Crystals that contain aluminium: Young's modulus, transverse speed of sound, formation energy and mean nearest-neighbour distance

The table below lists Young's modulus, transverse speed of sound, formation energy and mean nearest-neighbour distance for 14 crystals that contain aluminium, calculated with MACE-MPA-0 in MACE.

| crystal | Young's modulus (GPa) | transverse speed of sound (km/s) | formation energy (eV/atom) | mean nearest-neighbour distance (Å) |
|---|---|---|---|---|
| AlGaFe2Co4 (P4/mmm) | 253 | 3.52 | -0.290 | 2.479 |
| Al4Sb3As3P4 (R3m) | 44 | 2.09 | -0.178 | 2.481 |
| Al4Rh3 (Cm) | 126 | 2.73 | -0.765 | 2.495 |
| Al2Ni12BiSb (Fmm2) | 151 | 2.48 | -0.191 | 2.516 |
| VAl3 (I4/mmm) | 197 | 4.57 | -0.265 | 2.602 |
| Al2GaBiO6 (R3) | 205 | 3.43 | -2.318 | 1.956 |
| ZnAlNO (Pca2_1) | 192 | 4.07 | -1.561 | 1.885 |
| AlCd2AgTe4 (Amm2) | 31 | 1.49 | -0.411 | 2.737 |
| Al2Os6C (P4/mmm) | 193 | 2.06 | 0.256 | 2.322 |
| Ba10Al10InSb (Pmm2) | 45 | 2.04 | -0.354 | 3.183 |
| La4Al3GaO12 (R-3) | 249 | 3.86 | -3.305 | 2.035 |
| Sc3AlN4 (C2/m) | 361 | 5.92 | -1.712 | 2.174 |
| LaTiAlPbO6 (P4/nmm) | 256 | 3.74 | -2.918 | 2.088 |
| Al8CoNi4Ag (P2/m) | 182 | 3.68 | -0.480 | 2.435 |

Sc3AlN4 has the highest transverse speed of sound here, at 5.92 km/s, and AlCd2AgTe4 the lowest, at 1.49 km/s. Crystals with a higher transverse speed of sound tend to have a higher Young's modulus as well, though not in every case. The tendency does not hold for ZnAlNO and AlGaFe2Co4. Although ZnAlNO has the higher transverse speed of sound, 4.07 km/s compared with 3.52 km/s, its Young's modulus of 192 GPa is lower than the 253 GPa of AlGaFe2Co4. Among the 3 crystals that contain antimony, the mean transverse speed of sound is 2.20 km/s, compared with 3.55 km/s for the remaining ones.